Listed here are 13 crystals of space group P4/mmm with their shear modulus and elastic constant C13. The values were calculated with SevenNet-l3i5, using SevenNet 0.13.0. The column of mean atomic mass is fixed by the formula of each crystal and is not a computed result.

\begin{tabular}{lrrr}
\hline
crystal & shear modulus (GPa) & mean atomic mass (u) & C13 (GPa) \\
\hline
ZrTiGe2O6 & 61.62 & 38.0 & 94.9 \\
SrCaCu2O4 & 59.84 & 39.8 & 35.2 \\
SrCaRu2O6 & 51.01 & 42.6 & 114.7 \\
MnCrS2 & 34.89 & 42.8 & 40.5 \\
Al4Co15 & 51.32 & 52.2 & 143.1 \\
Ba2NbRuO6 & 74.30 & 56.5 & 99.7 \\
ScVZn2 & 29.60 & 56.7 & 100.9 \\
ReW3O12 & 114.31 & 58.1 & 40.2 \\
V3Mo & 43.46 & 62.2 & 157.0 \\
TiGaCu6 & 32.94 & 62.4 & 132.2 \\
Mn2CoPd & 61.68 & 68.8 & 144.5 \\
LiCuI2 & 11.48 & 81.1 & 28.7 \\
Ba2CdHgO4 & 15.07 & 81.5 & 18.5 \\
\hline
\end{tabular}

The values give no sign of a systematic link between the shear modulus and the elastic constant C13. No crystal in the table exceeds the elastic constant C13 of V3Mo, which is 157.0 GPa, and none falls below that of Ba2CdHgO4, which is 18.5 GPa.